We report the calculated effective hole mass, lattice parameter a, formation energy and effective electron mass of 9 crystals of space group P31m that contain tellurium. All values come from PBEsol runs in VASP.

```
crystal	hole mass (mₑ)	a (Å)	formation energy (eV/atom)	electron mass (mₑ)
Cd5HgTe6	0.12	7.9455	-0.33	0.04
Li2Al3AgTe6	0.36	6.9783	-0.46	0.30
Cd6TeSe3S2	0.22	7.4321	-0.54	0.07
Cd12TeSe2S9	0.25	7.2625	-0.57	0.09
Mg3Zn2CdTe6	0.28	7.7257	-0.59	0.11
Zn6Cd6Te2SeS9	0.28	7.0178	-0.61	0.12
Mg3Zn3Te5Se	0.32	7.5198	-0.62	0.11
Zn6Cd6TeSe2S9	0.30	6.9673	-0.64	0.12
Zn6TeS5	0.39	6.6948	-0.72	0.16
```

Crystals with a larger lattice parameter a tend to have a smaller effective electron mass. Compared with Cd6TeSe3S2, Mg3Zn2CdTe6 has a larger lattice parameter a, 7.7257 Å against 7.4321 Å, and nevertheless a larger effective electron mass, 0.11 mₑ against 0.07 mₑ. Not all of these crystals are known to be synthesisable, and calculations alone cannot settle the question. Some exist only on paper.